### Crystals of space group Fmmm: formation energy and volume per atom

For 14 crystals of space group Fmmm, formation energy and volume per atom were calculated with PBE+U, using VASP. The results are collected below.

| crystal | formation energy (eV/atom) | volume per atom (Å³) |
|---|---|---|
| Ba4Sc2Fe2O9 | -2.96 | 16.8 |
| Rb2KCo2F7 | -2.72 | 16.0 |
| KNa2Co2F7 | -2.67 | 13.9 |
| RbNa2Co2F7 | -2.66 | 14.2 |
| CsNa2Co2F7 | -2.63 | 14.7 |
| Ba2MnFeO5 | -2.40 | 15.7 |
| Ba4La2Ni6O13 | -2.23 | 15.2 |
| Ba2CrRhO5 | -2.17 | 15.5 |
| Ba4Co2Sb2O9 | -2.15 | 17.5 |
| NaSr2Fe3O6 | -1.99 | 14.4 |
| Sr2Mn3CuO6 | -1.96 | 13.6 |
| Ba2Co3AgO6 | -1.73 | 15.1 |
| KBa2Ni3O6 | -1.70 | 15.2 |
| Gd2BeGe3 | -0.59 | 19.8 |

No consistent trend connects the formation energies to the volumes per atom in this set. Splitting the table by whether the crystals contain sodium gives a mean volume per atom of 14.3 Å³ for those 4 and 16.0 Å³ for the others.

The series KNa2Co2F7 13.9 Å³, RbNa2Co2F7 14.2 Å³, CsNa2Co2F7 14.7 Å³ replaces one element by the one below it in its group, and the volume per atom increases every time. The largest volume per atom belongs to Gd2BeGe3 with 19.8 Å³, the smallest volume per atom to Sr2Mn3CuO6 with 13.6 Å³.